The volume per atom and density of states near the Fermi level of 15 crystals that contain germanium appear in the table that follows. They come from calculations with LAK, carried out in VASP 6.6.1. The mean atomic mass column is obtained from the formula alone, not from the computed results.

| crystal | mean atomic mass (u) | volume per atom (Å³) | DOS within 0.2 eV of the Fermi level (states/eV per atom) |
|---|---|---|---|
| GeSn (NiAs type) | 96 | 26.10 | 0.440 |
| TaSiGe (F222) | 94 | 15.78 | 0.233 |
| Mo3Ge (Pm-3n) | 90 | 15.61 | 0.496 |
| Ta2Si3Ge (Amm2) | 86 | 15.18 | 0.255 |
| Pd6Si2Ge (P-62m) | 85 | 15.28 | 0.242 |
| TiTaSiGe (Pm) | 82 | 15.90 | 0.500 |
| Zr3TaSi2Ge2 (Pm) | 82 | 18.01 | 0.407 |
| Si2Ge3Pb (P3m1) | 80 | 25.75 | 0.097 |
| TiTaV2Ge2 (P4mm) | 79 | 15.59 | 0.382 |
| Ni2Pd2SiGe (P4mm) | 72 | 13.71 | 0.161 |
| ZrTiSiGe (Pm) | 60 | 17.28 | 0.258 |
| Ge3C (P3m1) | 57 | 18.07 | 0.061 |
| In2CdGeO6 (P-6m2) | 51 | 13.51 | 0.070 |
| Si4GeC (P3m1) | 33 | 17.66 | 0.028 |
| Al4GeC2 (R3m) | 29 | 14.30 | 0.218 |

At one end of the range of volumes per atom stands GeSn, with 26.10 Å³. At the other end is In2CdGeO6, with 13.51 Å³. No clear tendency links the volumes per atom to the mean atomic masses of these crystals. Zr3TaSi2Ge2 and Si4GeC have almost the same volume per atom, 18.01 Å³ and 17.66 Å³, but clearly different mean atomic masses: 82 u and 33 u.